**Table of density, density of states near the Fermi level, Fermi velocity and volume per atom for crystals that contain tin**

Using GPAW 26.7.0 with PBE, we calculated the density, density of states near the Fermi level, Fermi velocity and volume per atom of 8 crystals that contain tin. The table summarises these values.

| crystal | structure | density (g/cm³) | DOS within 0.2 eV of the Fermi level (states/eV per atom) | mean Fermi velocity (×10⁵ m/s) | volume per atom (Å³) |
|---|---|---|---|---|---|
| ZnFeNiSn | P4mm | 8.560 | 0.770 | 3.0 | 14.5 |
| Ni2AuSn | Heusler | 12.030 | 0.557 | 6.4 | 14.9 |
| Ni2AgSn | F-43m | 9.471 | 0.628 | 5.7 | 15.1 |
| NiAg2Sn | Heusler | 9.440 | 0.542 | 6.0 | 17.3 |
| In2CuSn | P3m1 | 7.249 | 0.458 | 9.5 | 23.6 |
| AgAuSn2 | P-3m1 | 9.411 | 0.377 | 10.2 | 23.9 |
| AlSn2 | I4/mmm | 6.037 | 0.568 | 10.9 | 24.2 |
| SrSnP | P-6m2 | 4.611 | 0.440 | 6.1 | 28.5 |

Crystals with a larger volume per atom mostly have a lower density, although this is a tendency rather than a strict rule. An exception appears with Ni2AgSn and ZnFeNiSn. The density of Ni2AgSn is higher (9.471 g/cm³, against 8.560 g/cm³ for ZnFeNiSn), even though Ni2AgSn has the larger volume per atom (15.1 Å³, against 14.5 Å³). Why is Ni2AgSn denser than ZnFeNiSn when its volume per atom is larger? Density is the mean atomic mass over the volume per atom, and the mean atomic mass of Ni2AgSn is 86 u, against 75 u for ZnFeNiSn. The heavier atoms fully account for the higher density. The volume per atom of AgAuSn2 (23.9 Å³) is close to that of AlSn2 (24.2 Å³). Their density, however, is quite different, 9.411 g/cm³ for AgAuSn2 and 6.037 g/cm³ for AlSn2. For the 4 crystals that contain nickel, the mean density comes to 9.875 g/cm³. The remaining crystals average 6.827 g/cm³. The volumes here come from PBE, which usually gives slightly larger values than measurement and hence slightly lower densities.